Using PBE as implemented in CP2K, the Fermi velocities of 12 crystals that contain copper were calculated. The results are shown below. The calculations start from structures that had been relaxed beforehand with PBEsol. The mean atomic mass follows from the formula, so it is not a calculated result.

| crystal | structure | mean atomic mass (u) | mean Fermi velocity (×10⁵ m/s) |
|---|---|---|---|
| AlCu3 | Fm-3m | 54.4 | 11.9 |
| Al2CuAg | P3m1 | 56.3 | 8.6 |
| NiCu | I4_1/amd | 61.1 | 2.1 |
| ZrAlCu2 | Heusler | 61.3 | 7.3 |
| NiCu2 | Immm | 61.9 | 4.8 |
| CoCuMo2 | P4/mmm | 78.6 | 3.5 |
| NiCuSn | I4mm | 80.3 | 7.3 |
| CuRh | P3m1 | 83.2 | 3.5 |
| CuPd | CsCl type | 85.0 | 3.6 |
| InCu2Sn | P4/mmm | 90.2 | 10.3 |
| AlCuIr | P3m1 | 94.2 | 5.5 |
| LuInCu2 | Heusler | 104.2 | 7.3 |

For the crystals listed, the Fermi velocity and the mean atomic mass appear to be unrelated in any clear way. AlCu3 shows the highest Fermi velocity in the table (11.9 ×10⁵ m/s), while the lowest belongs to NiCu (2.1 ×10⁵ m/s).